The table lists the calculated mean nearest-neighbour distance and band gap of 7 single layers, obtained at the PBE+D3(BJ) level with the unnamed plane-wave code.

```
crystal   mean nearest-neighbour distance (Å)  band gap (eV)
ZrTiTe4                                  2.80            0.0
CeSO                                     2.47            0.0
PbO                                      2.25            2.7
ZnCuAsBr                                 2.42            0.0
NiO2                                     1.88            1.3
Cu2TeS                                   2.37            0.0
Cu2WS4                                   2.26            1.6
```

Broadly, the crystals with the larger band gaps were those with the smaller mean nearest-neighbour distances. The tendency did not hold for PbO and NiO2. Although PbO had the larger band gap, 2.7 eV against 1.3 eV, its mean nearest-neighbour distance was larger (2.25 Å against 1.88 Å). No crystal in the table exceeded the mean nearest-neighbour distance of ZrTiTe4, which came to 2.80 Å, and none fell below the 1.88 Å of NiO2.